Density and minimum direct gap of crystals that contain oxygen

For this report, 15 crystals that contain oxygen were studied. Their density and minimum direct gap, as calculated with PBE+D4 in CP2K 2026.2, are shown in the table. The column with the mean atomic mass follows from the formula alone and is not a calculated result.

| crystal | mean atomic mass (u) | density (g/cm³) | minimum direct gap (eV) |
|---|---|---|---|
| Li2CO3 (C2/c) | 12.31 | 2.039 | 5.10 |
| MgZnH4O4 (P2/m) | 15.77 | 3.175 | 3.02 |
| LiAlO2 (R-3m) | 16.48 | 3.403 | 6.54 |
| MgCO3 (R-3c) | 16.86 | 2.902 | 5.55 |
| Si2N2O (Cmc2_1) | 20.04 | 2.813 | 5.87 |
| Li2AlGaO4 (Pc) | 21.82 | 3.454 | 4.02 |
| CaSO4 (F-43m) | 22.69 | 1.444 | 5.09 |
| MgZnO2 (P-4m2) | 30.42 | 4.133 | 1.79 |
| MgZnO2 (R3m) | 30.42 | 4.121 | 1.51 |
| AlGaCu2O4 (Pc) | 35.97 | 5.199 | 0.23 |
| Zn3CdO4 (Amm2) | 46.57 | 5.594 | 0.37 |
| SrCu2O2 (I4_1/amd) | 49.34 | 5.495 | 1.74 |
| LuGaO3 (Cm) | 58.54 | 6.070 | 2.57 |
| Zn4Se3O (P-43m) | 64.30 | 5.397 | 0.28 |
| Bi2O3 (P-3m1) | 93.19 | 9.887 | 1.51 |

On the whole, the minimum direct gap tends to be smaller where the mean atomic mass is higher. An exception is LuGaO3: its mean atomic mass is higher than that of MgZnO2 (R3m) (58.54 u against 30.42 u), yet its minimum direct gap is larger (2.57 eV against 1.51 eV). LiAlO2 has the largest minimum direct gap in the table (6.54 eV), while the smallest minimum direct gap belongs to AlGaCu2O4 (0.23 eV).